The table lists outward shift of the neighbours, gap between filled and empty levels and maximum shift of a host atom for 10 oxygen vacancies, calculated with PBEsol in the unnamed code.

```
crystal,crystal structure,defect,mean outward shift of neighbours (Å),gap between filled and empty levels (eV),max. shift of a host atom (Å)
GeO2,P3_221,"O vacancy, cell of 26 atoms",-0.262,3.4,0.3
Mg2Zn5O7,R3m,"O vacancy (site 3 of 7), cell of 41 atoms",-0.207,1.3,0.3
Mg2ZnCdO4,P4/mmm,"O vacancy (next to 2 Cd and 4 Mg), cell of 31 atoms",-0.087,1.2,0.6
ZnO,rock salt,"O vacancy, cell of 53 atoms",-0.067,0.8,0.1
MgCoGeO4,Imma,"O vacancy (next to 1 Co, 1 Ge and 2 Mg), cell of 27 atoms",-0.016,0.2,0.2
YAlO3,Imma,"O vacancy (5-fold site), cell of 39 atoms",-0.005,1.7,0.0
ZrO2,I4_1/amd,"O vacancy, cell of 29 atoms",0.004,0.7,0.1
Ti2SiGeO8,Immm,"O vacancy (next to 1 Ge, 1 Si and 1 Ti), cell of 35 atoms",0.010,0.9,0.6
Li3Al2GaO6,C2/m,"O vacancy (site 2 of 2), cell of 47 atoms",0.014,3.7,0.4
K2WO4,C2/m,"O vacancy (site 1 of 3), cell of 27 atoms",0.312,2.5,0.4
```

No clear link between the maximum shift of a host atom and the outward shift of the neighbours appears here. The largest outward shift of the neighbours belongs to the O vacancy in K2WO4 (0.312 Å), the smallest to the O vacancy in GeO2 (-0.262 Å).